Below are the mean nearest-neighbour distance, surface energy, band gap and ionisation energy of 19 films that contain lead. Each value comes from an r2SCAN calculation carried out in VASP 6.6.1.

| crystal | crystal structure | film | mean nearest-neighbour distance (Å) | surface energy (J/m²) | band gap (eV) | ionisation energy (eV) |
|---|---|---|---|---|---|---|
| PbCl2(010) | Pnma | 6.7 Å | 2.811 | 0.21 | 3.2 | 7.59 |
| PbO2(001) | rutile | 5.1 Å | 2.044 | 1.41 | 0.5 | 6.61 |
| Li2GePbS4(100) | I-42m | 6.5 Å | 2.359 | 0.43 | 2.3 | 6.57 |
| PbSO3(010) | P2_1/m | 5.3 Å | 1.695 | 0.35 | 3.8 | 6.44 |
| MgPbTeSe(11-20) | R3m | 4.3 Å | 2.680 | 0.20 | 2.3 | 5.39 |
| Ca2PbO4(010) | Pbam | 4.9 Å | 2.181 | 1.28 | 2.2 | 5.17 |
| CdPbTeS(11-20) | R3m | 8.4 Å | 2.655 | 0.22 | 1.5 | 5.09 |
| CdPbSeS(11-20) | P3m1 | 6.1 Å | 2.610 | 0.38 | 1.4 | 5.06 |
| PbSnS2(010) | Amm2 | 10.3 Å | 2.585 | 0.37 | 1.2 | 4.98 |
| Pb3Se2S(11-20) | P-3m1 | 8.5 Å | 2.798 | 0.30 | 1.5 | 4.76 |
| Pb5Se2S3(11-20) | R-3m | 8.5 Å | 2.774 | 0.29 | 1.5 | 4.75 |
| PbTe(110) | rock salt | 11.4 Å | 3.151 | 0.41 | 0.5 | 4.68 |
| Sn4PbTe4Se(100) | I4/mmm | 8.8 Å | 2.948 | 0.22 | 0.6 | 4.58 |
| SnPb2Te2Se(100) | Imm2 | 4.4 Å | 2.883 | 0.20 | 1.1 | 4.54 |
| MgPbSe2(11-20) | R-3m | 6.1 Å | 2.718 | 0.63 | 0.5 | 4.52 |
| Sn2Pb3Se4S(11-20) | R3m | 6.4 Å | 2.690 | 0.41 | 0.6 | 4.51 |
| PbS(110) | rock salt | 10.4 Å | 2.859 | 0.53 | 0.3 | 4.44 |
| SnPbTe2(110) | P4/mmm | 12.7 Å | 2.996 | 0.17 | 0.8 | 4.32 |
| Sn4PbSe5(110) | I4/mmm | 6.0 Å | 2.729 | 0.08 | 1.1 | 4.24 |

At 3.8 eV, the band gap of PbSO3(010) is the largest in the table. At the other end stands PbS(110), whose band gap of 0.3 eV is the smallest. The ionisation energy and the band gap largely go together: a higher ionisation energy usually comes with a larger band gap.

One exception is PbO2(001), which has a higher ionisation energy than Pb5Se2S3(11-20) (6.61 eV against 4.75 eV) but a smaller band gap (0.5 eV against 1.5 eV). Averaged over the 3 crystals that contain oxygen, the band gap comes to 2.2 eV. For the remaining crystals the mean is 1.3 eV. The comparison of PbO2(001) with Li2GePbS4(100) shows that a similar ionisation energy (6.61 eV and 6.57 eV) does not imply a similar band gap (0.5 eV and 2.3 eV).